For 8 films that contain caesium, the table gives the ionisation energy, electron affinity and band gap as calculated with PBEsol in VASP 6.6.1.

```
crystal        crystal structure                     film  ionisation energy (eV)  electron affinity (eV)  band gap (eV)
CsCl(001)                      –  14 Å, Cs at the surface                   5.816                    1.09            4.7
CsCNO(100)                  Pnma                    7.8 Å                   5.716                    1.31            4.4
CsCSN(100)                  Pnma                   15.9 Å                   5.551                    1.28            4.3
CsBaI3(010)                 Pnma                   10.5 Å                   5.805                    2.18            3.6
CsTlP2S6(100)               Imm2                    7.1 Å                   5.658                    3.89            1.8
Cs2HfS3(010)              P2_1/m                    5.8 Å                   4.224                    2.46            1.8
CsBSe3(001)               P2_1/c                    5.9 Å                   4.580                    2.96            1.6
Cs2O(11-20)                 R-3m                    4.1 Å                   2.147                    1.23            0.9
```

- Of all entries, CsCl(001) has the highest ionisation energy (5.816 eV) and Cs2O(11-20) the lowest ionisation energy (2.147 eV).
- Band gap and ionisation energy mostly rise together: a larger band gap usually means a higher ionisation energy.
- Compare CsCNO(100) and CsBaI3(010): the band gap of CsCNO(100) is larger (4.4 eV against 3.6 eV), but its ionisation energy is lower (5.716 eV against 5.805 eV).